Calculated electron affinity, band gap and ionisation energy of films that contain magnesium

Calculated electron affinity, band gap and ionisation energy are tabulated for 17 films that contain magnesium. Calculations were done with LDA in SIESTA. The crystal structures had been relaxed with a different method, PBE, before these calculations.

| crystal | crystal structure | film | electron affinity (eV) | band gap (eV) | ionisation energy (eV) |
|---|---|---|---|---|---|
| SrMgF4(010) | Cmc2_1 | 7.4 Å | 1.86 | 6.2 | 8.1 |
| Mg3PN(100) | Pnma | 5.9 Å | 2.45 | 1.4 | 3.9 |
| MgSiN2(010) | Pna2_1 | 16.2 Å | 2.54 | 3.1 | 5.6 |
| Mg3ZnO4(100) | I4/mmm | 4.3 Å | 2.68 | 2.5 | 5.2 |
| MgO(10-10) | wurtzite | 8.6 Å | 2.78 | 2.8 | 5.5 |
| MgCO3(110) | Pnma | 4.7 Å | 2.86 | 3.9 | 6.8 |
| Mg4Te3Se(010) | Cm | 4.5 Å | 3.15 | 3.0 | 6.1 |
| MgAl2N2(11-20) | R-3m | 6.1 Å | 3.20 | 0.9 | 4.1 |
| MgCd2Te3(11-20) | P3m1 | 4.7 Å | 3.48 | 2.3 | 5.8 |
| MgGeN2(100) | Pna2_1 | 8.3 Å | 3.73 | 1.2 | 5.0 |
| MgCdTe2(11-20) | P3m1 | 9.3 Å | 3.78 | 2.0 | 5.8 |
| BaMg2Sb2(10-11) | P-3m1 | 11.2 Å | 3.78 | 0.8 | 4.6 |
| MgZnO2(11-20) | P3m1 | 8.2 Å | 3.81 | 2.1 | 5.9 |
| MgCd3HgTe5(100) | Imm2 | 7.0 Å | 3.96 | 1.4 | 5.3 |
| MgSnAs2(110) | I-42d | 4.3 Å | 4.36 | 1.2 | 5.6 |
| MgHf2IN3(110) | P4/mmm | 6.7 Å | 4.61 | 0.2 | 4.9 |
| MgGaInO4(11-20) | R3m | 5.1 Å | 4.62 | 1.4 | 6.0 |

Where the band gap is larger, the ionisation energy is usually higher as well. The trend is not followed by MgO(10-10) and MgGaInO4(11-20). The band gap of MgO(10-10) is larger (2.8 eV, against 1.4 eV for MgGaInO4(11-20)), while the ionisation energy of MgO(10-10), at 5.5 eV, is lower than the 6.0 eV of MgGaInO4(11-20). Another exception is given by MgSiN2(010) and MgZnO2(11-20). The band gap of MgSiN2(010) is larger, at 3.1 eV against 2.1 eV, but its ionisation energy of 5.6 eV is lower than that of MgZnO2(11-20), which is 5.9 eV. The band gap ranges from 0.2 eV for MgHf2IN3(110) to 6.2 eV for SrMgF4(010).